## Point defects in crystals that contain indium: maximum atomic spin moment and gap between filled and empty levels

This entry collects the maximum atomic spin moment and gap between filled and empty levels of 8 point defects in crystals that contain indium. The values are results of PBEsol calculations performed with Quantum ESPRESSO.

```
crystal,crystal structure,defect,max. spin moment of an atom (μB),gap between filled and empty levels (eV)
GaInN2,Pmc2_1,"In vacancy, cell of 31 atoms",0.458,0.11
Zn2Al3InO8,Cm,"N-doped, cell of 28 atoms",0.443,0.21
Sc2GaInO6,R3,"Ga vacancy, cell of 39 atoms",0.406,0.02
AlGa2In2P5,R3m,"Ru-doped, cell of 30 atoms",0.320,0.00
Rb3InS3,C2/m,"In vacancy, cell of 27 atoms",0.184,0.06
AlGa2InO6,R3,"Pb-doped, cell of 40 atoms",0.139,0.00
GaIn2SbP2,P3m1,"In vacancy (next to 1 P and 3 Sb), cell of 23 atoms",0.095,0.00
GaIn3As3P,R3m,"As-on-Ga antisite, cell of 32 atoms",0.000,0.00
```

Crystals with a larger gap between filled and empty levels tend, on the whole, to have a larger maximum atomic spin moment as well. The tendency does not hold for N-doped Zn2Al3InO8 and the In vacancy in GaInN2. With a gap between filled and empty levels of 0.21 eV, N-doped Zn2Al3InO8 lies above the In vacancy in GaInN2 at 0.11 eV, yet the maximum atomic spin moment of N-doped Zn2Al3InO8 is smaller, with 0.443 μB against 0.458 μB. Taking separately the 3 crystals that contain phosphorus, one obtains a mean gap between filled and empty levels of 0.00 eV. The remaining crystals give 0.08 eV.